# Computed values of mean nearest-neighbour distance and band gap in crystals that contain oxygen

The workflow computed mean nearest-neighbour distance and band gap for 13 crystals that contain oxygen. It used WC as the method and SIESTA as the program. The results are collected in the following table. The mean atomic mass is fixed by the composition. The calculations play no part in it.

```json
[
  {"crystal": "BaCa2PbO", "structure": "P4/mmm", "mean atomic mass (u)": 88, "mean nearest-neighbour distance (Å)": 2.7171, "band gap (eV)": 0.00},
  {"crystal": "AuO2", "structure": "Fd-3m", "mean atomic mass (u)": 76, "mean nearest-neighbour distance (Å)": 2.1080, "band gap (eV)": 0.00},
  {"crystal": "HfO2", "structure": "I4/m", "mean atomic mass (u)": 70, "mean nearest-neighbour distance (Å)": 1.9754, "band gap (eV)": 4.05},
  {"crystal": "NaHf2BiO6", "structure": "P4/mmm", "mean atomic mass (u)": 68, "mean nearest-neighbour distance (Å)": 2.1936, "band gap (eV)": 1.92},
  {"crystal": "CdO", "structure": "P4_2/mnm", "mean atomic mass (u)": 64, "mean nearest-neighbour distance (Å)": 2.1644, "band gap (eV)": 0.00},
  {"crystal": "LaTaO4", "structure": "P2/c", "mean atomic mass (u)": 64, "mean nearest-neighbour distance (Å)": 2.0075, "band gap (eV)": 3.81},
  {"crystal": "Hf3NbO8", "structure": "Cmmm", "mean atomic mass (u)": 63, "mean nearest-neighbour distance (Å)": 2.1671, "band gap (eV)": 0.00},
  {"crystal": "YAgO2", "structure": "P6_3/mmc", "mean atomic mass (u)": 57, "mean nearest-neighbour distance (Å)": 2.1022, "band gap (eV)": 2.53},
  {"crystal": "LaNbO4", "structure": "P2/c", "mean atomic mass (u)": 49, "mean nearest-neighbour distance (Å)": 2.0059, "band gap (eV)": 3.23},
  {"crystal": "SrCrO3", "structure": "cubic perovskite", "mean atomic mass (u)": 38, "mean nearest-neighbour distance (Å)": 2.0489, "band gap (eV)": 0.00},
  {"crystal": "Ca2LiOsO6", "structure": "Fm-3m", "mean atomic mass (u)": 37, "mean nearest-neighbour distance (Å)": 2.0445, "band gap (eV)": 0.00},
  {"crystal": "TiZnO3", "structure": "R-3", "mean atomic mass (u)": 32, "mean nearest-neighbour distance (Å)": 1.9017, "band gap (eV)": 3.13},
  {"crystal": "TiO2", "structure": "P4_2/nmc", "mean atomic mass (u)": 27, "mean nearest-neighbour distance (Å)": 1.8959, "band gap (eV)": 2.37}
]
```

The mean nearest-neighbour distance ranges from 1.8959 Å for TiO2 to 2.7171 Å for BaCa2PbO. In this table, a larger band gap tends to go with a smaller mean nearest-neighbour distance. The tendency has exceptions. LaTaO4 and TiO2 are an example of an exception. Although the band gap of LaTaO4 is larger, at 3.81 eV against 2.37 eV, its mean nearest-neighbour distance is larger, at 2.0075 Å against 1.8959 Å. With WC, calculated band gaps usually come out smaller than measured values.